# A table of mean nearest-neighbour distance and band gap for crystals of space group Pm that contain nitrogen

We calculated the mean nearest-neighbour distance and band gap of 15 crystals of space group Pm that contain nitrogen with PBE, using CP2K. The results are shown in the table below.

```
crystal,mean nearest-neighbour distance (Å),band gap (eV)
Zr4Nb2C3N3,2.2727,0.000
Si3P2N2,1.9468,0.000
Hf4Nb2C3N3,2.2333,0.000
ZrHf3SiCN2,2.3281,0.000
TaNb3N4,2.0592,0.000
AlB5Sb3N3,1.7964,0.000
Ti4Nb2C3N3,2.1498,0.000
AlGaSb2N4,1.9843,0.480
Ca12As3PN4,2.5335,0.981
Zn6WTeN8,1.9857,1.022
Ge5SnN8,1.8741,1.245
Hf2GeN4,1.9589,1.265
Hf5GeN8,2.0027,1.275
Ti3Si3N8,1.7932,1.661
La2Y2N3F3,2.3377,1.926
```

On average, the band gap is 0.000 eV for the 4 crystals that contain niobium and 0.896 eV for all the others. It is natural to ask whether the band gap and the mean nearest-neighbour distance are linked. For the crystals in this table, there is no clear sign that they are.

Band gaps calculated with PBE are usually smaller than measured ones. Calculations of this kind do not tell us whether all of these crystals can actually be made. Some of them exist only on paper.